Density and volume per atom of crystals of three elements

The table lists the density and volume per atom of 6 crystals of three elements, calculated with PET-OMat-S in UPET. No calculation is needed for the mean atomic mass: the formula gives it.

| crystal | structure | density (g/cm³) | volume per atom (Å³) | mean atomic mass (u) |
|---|---|---|---|---|
| GeSnC | P3m1 | 5.888 | 19.12 | 68 |
| Al5Cu4Ir3 | Cmm2 | 9.538 | 14.01 | 80 |
| TaNbO4 | Cmmm | 7.684 | 12.17 | 56 |
| ZrGeO4 | P-4m2 | 5.712 | 11.04 | 38 |
| GaAl3N4 | Cm | 3.933 | 10.91 | 26 |
| ScVO4 | I4_1/a | 4.084 | 10.83 | 27 |

The volume per atom mostly rises with the mean atomic mass: a higher mean atomic mass tends to come with a larger volume per atom. Compare Al5Cu4Ir3 and GeSnC: the mean atomic mass is 80 u against 68 u, so higher for Al5Cu4Ir3, but the volume per atom of Al5Cu4Ir3, 14.01 Å³, is smaller than the 19.12 Å³ of GeSnC. Of all entries, GeSnC has the largest volume per atom, at 19.12 Å³, while ScVO4 has the smallest, at 10.83 Å³. Averaged over the 3 crystals that contain oxygen, the volume per atom is 11.35 Å³, against 14.68 Å³ for the remainder.